This table holds calculated maximum gap near the Fermi level and maximum atomic spin moment for 11 point defects in crystals that contain zirconium. The method was LDA, run in SIESTA 5.4.2. The geometries come from an earlier relaxation with r2SCAN.

```
crystal      crystal structure                                      defect  max. gap near the Fermi level (eV)  max. spin moment of an atom (μB)
Zr3Hf3N4O6                  Cm  Zr vacancy (site 3 of 3), cell of 31 atoms                                1.86                               1.1
ScZrTaO6                P4_2nm                Ta vacancy, cell of 35 atoms                                2.47                               1.0
ZrSiO4                  I4_1/a                Zr vacancy, cell of 23 atoms                                3.20                               0.9
ZrHfO4                  I4_1/a                Zr vacancy, cell of 23 atoms                                3.53                               0.7
ZrHf3O8                  I-42m  Hf vacancy (site 1 of 2), cell of 23 atoms                                3.54                               0.7
Ba4Zr3SnO12             P4/mmm  Zr vacancy (site 1 of 2), cell of 39 atoms                                2.30                               0.5
ZrO2                    P2_1/c                  Sb-doped, cell of 48 atoms                                1.64                               0.3
ZrHfGe2O8                  I-4            F interstitial, cell of 25 atoms                                3.37                               0.2
ZrHf2GeO8                I-42m            F interstitial, cell of 25 atoms                                3.84                               0.2
ZrTiP2Cl2                    –           Bi-doped, sheet, cell of 36 atoms                                0.71                               0.1
ZrGeO4                  I4_1/a                  In-doped, cell of 24 atoms                                3.70                               0.1
```

For the 3 crystals that contain germanium, the maximum atomic spin moment averages 0.2 μB. For all the others it averages 0.7 μB. These crystals show no clear relation between maximum gap near the Fermi level and maximum atomic spin moment.